## Mean nearest-neighbour distance and density of crystals that contain vanadium

For each of 10 crystals that contain vanadium, the mean nearest-neighbour distance and density were calculated with LDA in ABINIT and entered in the table below.

| crystal | structure | mean nearest-neighbour distance (Å) | density (g/cm³) |
|---|---|---|---|
| Ta3V | Fm-3m | 2.751 | 15.382 |
| TaV3 | Fm-3m | 2.612 | 10.101 |
| VWSi | half-Heusler | 2.509 | 8.980 |
| VSi2 | P6_422 | 2.453 | 4.873 |
| VGaFe2 | Heusler | 2.419 | 8.849 |
| ZrVC2 | P4/mmm | 2.175 | 6.494 |
| VC | WC type | 2.077 | 5.925 |
| VN | rock salt | 2.021 | 6.529 |
| VC | P6_3/mmc | 1.964 | 5.190 |
| VH | rock salt | 1.934 | 5.959 |

On the whole, the density is higher where the mean nearest-neighbour distance is larger. An exception is VSi2: its mean nearest-neighbour distance is larger than that of VN (2.453 Å against 2.021 Å), yet its density is lower (4.873 g/cm³ against 6.529 g/cm³). For the 3 crystals that contain carbon, the mean density comes to 5.870 g/cm³. The remaining crystals average 8.668 g/cm³.